For this table we took 10 crystals of three elements and ran HSE06+D4 calculations in the unnamed code to get their band gaps. We did not relax the structures in these runs. That had been done beforehand with PBE. The mean atomic mass was simply worked out from each formula and was not part of the calculated results.

```json
[
  {"crystal": "BeAl2O4", "structure": "P2_1/m", "mean atomic mass (u)": 18.14, "band gap (eV)": 6.1},
  {"crystal": "ZnSiO3", "structure": "R-3", "mean atomic mass (u)": 28.29, "band gap (eV)": 5.5},
  {"crystal": "MgZn7O8", "structure": "Pm", "mean atomic mass (u)": 38.12, "band gap (eV)": 2.7},
  {"crystal": "Al2AsP", "structure": "Cm", "mean atomic mass (u)": 39.96, "band gap (eV)": 2.1},
  {"crystal": "Al3As2P", "structure": "Imm2", "mean atomic mass (u)": 43.63, "band gap (eV)": 2.1},
  {"crystal": "CaMg2As2", "structure": "P-3m1", "mean atomic mass (u)": 47.71, "band gap (eV)": 1.9},
  {"crystal": "InCu7O4", "structure": "C2/m", "mean atomic mass (u)": 51.97, "band gap (eV)": 1.3},
  {"crystal": "MgZnSe2", "structure": "P3m1", "mean atomic mass (u)": 61.91, "band gap (eV)": 2.6},
  {"crystal": "Ga3As2P", "structure": "Imm2", "mean atomic mass (u)": 65.00, "band gap (eV)": 1.5},
  {"crystal": "SrAuAs", "structure": "P6_3/mmc", "mean atomic mass (u)": 119.84, "band gap (eV)": 0.0}
]
```

As a tendency rather than a strict rule, the crystals with the higher mean atomic masses had the smaller band gaps. One exception was MgZnSe2 against CaMg2As2. MgZnSe2 had the higher mean atomic mass (61.91 u against 47.71 u), yet its band gap was larger, 2.6 eV against 1.9 eV. Averaged over the 4 crystals that contain oxygen, the band gap came to 3.9 eV, and over the rest to 1.7 eV.